The table below lists the work function and surface energy of 10 films with (001) faces that contain platinum, all of which were calculated with PBE in GPAW 26.7.0.

| crystal | crystal structure | film | work function (eV) | surface energy (J/m²) |
|---|---|---|---|---|
| Cu4Pt(001) | Immm | 13.2 Å | 4.299 | 1.637 |
| CoNiPt(001) | P2/m | 12.8 Å | 4.997 | 1.390 |
| Pt(001) | fcc | 17.9 Å | 5.637 | 1.875 |
| BaPtAs(001) | P2_13 | 10.2 Å | 3.161 | 0.629 |
| SrIn2Pt(001) | Cmcm | 12.0 Å | 3.856 | 0.807 |
| VPt2(001) | Immm | 8.4 Å | 5.160 | 2.191 |
| SrPtSi(001) | P2_13 | 13.1 Å | 3.334 | 1.118 |
| PtRuSiGe(001) | P2_1 | 9.9 Å | 4.375 | 1.483 |
| CoPtSi2(001) | P2_1 | 14.4 Å | 4.969 | 0.924 |
| Pd2Pt(001) | I4/mmm | 11.9 Å | 5.053 | 1.526 |

The surface energy and the work function appear to be linked, since a higher surface energy generally comes with a larger work function in this set. Cu4Pt(001) does not follow this trend, however: its surface energy is higher than that of CoNiPt(001) (1.637 J/m² against 1.390 J/m²), yet its work function, 4.299 eV, is smaller than the 4.997 eV of CoNiPt(001). Of all the crystals in the table, VPt2(001) has the highest surface energy at 2.191 J/m², while BaPtAs(001) has the lowest surface energy at 0.629 J/m².